# Crystals that contain carbon and their calculated mean nearest-neighbour distance, formation energy and density of states near the Fermi level

Calculations with rev-vdW-DF2 in Quantum ESPRESSO supply the mean nearest-neighbour distance, formation energy and density of states near the Fermi level of the 15 crystals that contain carbon shown below. The column of mean atomic mass is derived from the chemical formulae rather than from the calculations.

```
crystal             mean nearest-neighbour distance (Å)  formation energy (eV/atom)  DOS within 0.2 eV of the Fermi level (states/eV per atom)  mean atomic mass (u)
Si2Ge2SnC (P3m1)                                   2.24                      0.2892                                                       0.27                    55
Si2Ge3C3 (P3m1)                                    1.90                      0.2576                                                       0.19                    39
Tl2PbC2 (P-3m1)                                    2.53                      1.4816                                                       0.70                   128
Mo3Ge2Sn2C3 (P3m1)                                 2.24                      0.4731                                                       0.53                    71
HfC (P3m1)                                         2.04                      0.3244                                                       0.34                    95
InAuB2C2 (P-3m1)                                   2.02                      0.4144                                                       0.23                    60
NbSiC2 (R3m)                                       1.77                      0.3562                                                       0.56                    36
Si2SnC (R3m)                                       2.11                      0.2385                                                       0.30                    47
SiC (rock salt)                                    2.03                      0.4439                                                       0.15                    20
Si4GeC3 (P3m1)                                     1.96                      0.0274                                                       0.22                    28
Au4GeC2 (R3m)                                      2.29                      1.1616                                                       0.44                   126
In4SnC2 (R3m)                                      2.50                      0.7171                                                       0.30                    86
Ta2Ge2SnC (P3m1)                                   2.37                      0.3424                                                       0.53                   106
Ge2SnC (P3m1)                                      2.18                      0.4710                                                       0.44                    69
SiGe6C3 (R3m)                                      2.07                      0.3628                                                       0.32                    50
```

The mean atomic mass generally increases with the mean nearest-neighbour distance. Where the mean nearest-neighbour distance is larger, the mean atomic mass is for the most part higher too. An exception is found in Si2Ge2SnC and HfC. The mean nearest-neighbour distance of Si2Ge2SnC is larger (2.24 Å against 2.04 Å), but its mean atomic mass, at 55 u, is lower than that of HfC, at 95 u. The values of mean nearest-neighbour distance lie between 1.77 Å, found for NbSiC2, and 2.53 Å, found for Tl2PbC2.